The table below lists band gap, electron affinity and ionisation energy for 8 films with (11-20) faces. All values were calculated with PBEsol in Quantum ESPRESSO 7.5.

| crystal | crystal structure | film | band gap (eV) | electron affinity (eV) | ionisation energy (eV) |
|---|---|---|---|---|---|
| AlAs(11-20) | wurtzite | 6.0 Å | 0.930 | 4.537 | 5.47 |
| Al2SbP(11-20) | R3m | 8.2 Å | 0.839 | 4.322 | 5.16 |
| InBSbP(11-20) | P3m1 | 7.8 Å | 0.765 | 3.993 | 4.76 |
| GaInBAs3(11-20) | P3m1 | 3.9 Å | 1.472 | 3.926 | 5.40 |
| GaInSb2(11-20) | R3m | 4.5 Å | 1.003 | 3.836 | 4.84 |
| Si2GeSn(11-20) | R3m | 4.1 Å, H-capped | 1.930 | 3.061 | 4.99 |
| Pb2SeS(11-20) | P3m1 | 10.1 Å | 1.399 | 3.043 | 4.44 |
| CsKZn2P2(11-20) | – | 8 Å, Cs at the surface | 1.253 | 1.790 | 3.04 |

- For electron affinity, AlAs(11-20) is at the top with 4.537 eV. CsKZn2P2(11-20) is at the bottom with 1.790 eV.
- Crystals with a larger electron affinity mostly have a higher ionisation energy as well. It is a tendency, not a strict rule.
- Compare InBSbP(11-20) with Si2GeSn(11-20). InBSbP(11-20) has the larger electron affinity of the two, 3.993 eV against 3.061 eV. Its ionisation energy is still lower, 4.76 eV against 4.99 eV.
- The mean electron affinity is 4.050 eV for the 3 crystals that contain antimony. It is 3.271 eV for all others.